### Computed mean nearest-neighbour distance and density of selected crystals of three elements

The following values of the mean nearest-neighbour distance and density refer to 13 crystals of three elements and were obtained from PBEsol calculations performed with VASP. The column giving the mean atomic mass follows from the formula and therefore carries no computational uncertainty.

| crystal | mean nearest-neighbour distance (Å) | density (g/cm³) | mean atomic mass (u) |
|---|---|---|---|
| Na7LiO4 (C2/m) | 2.1484 | 2.1 | 19.3 |
| VSi5C6 (P-4m2) | 1.8905 | 3.5 | 22.0 |
| CsB3C5 (Amm2) | 1.6578 | 2.6 | 25.0 |
| Ti5Al3N8 (C2/m) | 2.0413 | 5.0 | 27.0 |
| Co4BC (Fdd2) | 1.8799 | 8.0 | 43.1 |
| ScGaP2 (P-4m2) | 2.4319 | 3.2 | 44.2 |
| YAlCu (P-62m) | 2.7126 | 5.4 | 59.8 |
| Mg3PbSe4 (Pm-3m) | 2.8377 | 5.4 | 74.5 |
| Si6GePb3 (R3m) | 2.4686 | 5.6 | 86.3 |
| CsPbBr3 (I4/mcm) | 3.1057 | 4.9 | 116.0 |
| Ba2SnTe4 (I4/mmm) | 3.0028 | 5.5 | 129.1 |
| Pb4TeS3 (Cm) | 2.8392 | 6.5 | 131.6 |
| CdSiBi2 (P3m1) | 2.7206 | 6.9 | 139.6 |

A tendency can be seen for the density to be higher in those crystals whose mean atomic mass is higher. CsPbBr3 and Co4BC illustrate that the relation is not strict: CsPbBr3 has the higher mean atomic mass of the two (116.0 u against 43.1 u), yet the lower density (4.9 g/cm³ against 8.0 g/cm³). The lower density of CsPbBr3 compared with Co4BC comes from its volume per atom, 39.217 Å³ as opposed to 8.957 Å³, which more than offsets the greater mass of its atoms. Of all entries, the density is highest for Co4BC and lowest for Na7LiO4, the values being 8.0 g/cm³ and 2.1 g/cm³ respectively.